## Band gap and formation energy of crystals that contain lead

Here you find 10 crystals that contain lead with their band gap and formation energy, all calculated with r2SCAN using VASP 6.6.1.

\begin{tabular}{lrrr}
\hline
crystal & structure & band gap (eV) & formation energy (eV/atom) \\
\hline
ZnSn2Pb3Te6 & C2/m & 0.3 & -0.3553 \\
SnPbO3 & I4/mcm & 2.3 & -1.6057 \\
HfPbSO2 & P4/mmm & 1.8 & -2.2558 \\
BaPbS2 & P2\_1/c & 1.9 & -1.5613 \\
Cd3PbTe4 & R3m & 1.3 & -0.4765 \\
Cd2SnPb2S5 & R3m & 0.8 & -0.6195 \\
Si2PbC3 & P6\_3mc & 0.7 & 0.4640 \\
Ba2PdPbO4 & I4/mmm & 0.0 & -1.9168 \\
Sr2NbPbO6 & P4/mmm & 0.0 & -2.5286 \\
GeSn3Pb4 & Cm & 0.0 & 0.1481 \\
\hline
\end{tabular}

I split the table into the 3 crystals that contain sulfur and the remaining ones. Their mean band gaps are 1.5 eV and 0.7 eV. The formation energy and band gap columns show no clear relation to each other.